**Calculated values of minimum direct gaps for crystals of space group Fm-3m that contain oxygen**

This table collects calculated values of minimum direct gaps for 11 crystals of space group Fm-3m that contain oxygen. The calculations used r2SCAN as implemented in GPAW 26.7.0. The calculations start from structures relaxed with another method, PBEsol. Unlike the other columns, the mean atomic mass requires no calculation beyond the formula. A calculation of this kind does not prove that a crystal can be made. Some of the crystals here exist only on paper.

```
crystal    minimum direct gap (eV)  mean atomic mass (u)
K2TaVO6                       0.97                    41
Ba2LuTaO6                     3.93                    73
K2TaNbO6                      2.26                    45
NaLaTi2O6                     2.27                    35
SrCaTi2O6                     2.34                    32
BaSrTi2O6                     2.24                    42
CsLiTa2O6                     2.56                    60
K2TaSbO6                      3.28                    48
Ba2LaTaO6                     4.05                    69
Ba2YTaO6                      3.99                    64
SrCaSn2O6                     2.40                    46
```

As a rule, a higher mean atomic mass goes with a larger minimum direct gap, though the rule need not hold for every pair. The tendency does not hold for BaSrTi2O6 and SrCaTi2O6. Although the mean atomic mass is higher for BaSrTi2O6, at 42 u compared with 32 u, its minimum direct gap of 2.24 eV is smaller than the 2.34 eV of SrCaTi2O6.